We calculated the formation energy and mean nearest-neighbour distance of 13 crystals of three elements. The method was rVV10. The calculations ran in the unnamed code. The mean atomic mass comes from the formula alone. No calculation was needed for it.

```
crystal           formation energy (eV/atom)  mean atomic mass (u)  mean nearest-neighbour distance (Å)
TaSnTe4 (P2/m)                        -0.180                   135                               2.8678
CdPbSe2 (P4mm)                        -0.312                   119                               2.8225
TiPdTe4 (P2/m)                        -0.397                   111                               2.7757
Sn2AsBr (Amm2)                        -0.292                    98                               2.8752
ReWS4 (P-6m2)                         -0.618                    83                               2.4326
SrPbO2 (Pmc2_1)                       -2.104                    82                               2.4497
CdSnS2 (P-6m2)                        -0.409                    74                               2.5877
Zr3Se2S4 (P-3m1)                      -1.574                    62                               2.6176
InBN2 (Amm2)                           0.159                    38                               1.6594
MnPS4 (C2/m)                          -0.462                    36                               2.1193
B2AsN (P-3m1)                          0.045                    28                               1.7111
B3SbN4 (Amm2)                         -0.102                    26                               1.5165
MgH6C2 (P2_1/c)                       -0.160                     6                               1.2231
```

No crystal in the table has a mean nearest-neighbour distance above that of Sn2AsBr, which is 2.8752 Å. No crystal has one below that of MgH6C2, which is 1.2231 Å. As a rule, a larger mean nearest-neighbour distance goes with a higher mean atomic mass in this table. The tendency does not hold for Zr3Se2S4 and ReWS4. The mean nearest-neighbour distance of Zr3Se2S4 is 2.6176 Å, that of ReWS4 is 2.4326 Å. The mean atomic mass of Zr3Se2S4 is 62 u, that of ReWS4 is 83 u, so it is lower for Zr3Se2S4.